This table lists the refractive index, shear modulus, elastic constant C12 and static permittivity of 6 crystals of three elements, calculated with PBEsol in the unnamed plane-wave code.

```
crystal           long-wavelength refractive index  shear modulus (GPa)  C12 (GPa)  static relative permittivity
YAuO2 (R-3m)                                 2.395                   29       68.4                            12
LaAgO2 (R-3m)                                2.225                   24       65.7                            12
Li4AsH (I4_1/a)                              2.725                   11       22.8                            25
MgGa2Se4 (I-4)                               2.618                   19       22.1                            10
Na6CdBr8 (Fm-3m)                             1.749                   10        8.6                             6
Na6CdI8 (Fm-3m)                              1.911                    8        6.7                             7
```

In general, a higher shear modulus is accompanied by a higher elastic constant C12, with some exceptions. One case that departs from this is MgGa2Se4, whose shear modulus of 19 GPa exceeds the 11 GPa of Li4AsH, while its elastic constant C12 of 22.1 GPa is lower than the 22.8 GPa of Li4AsH.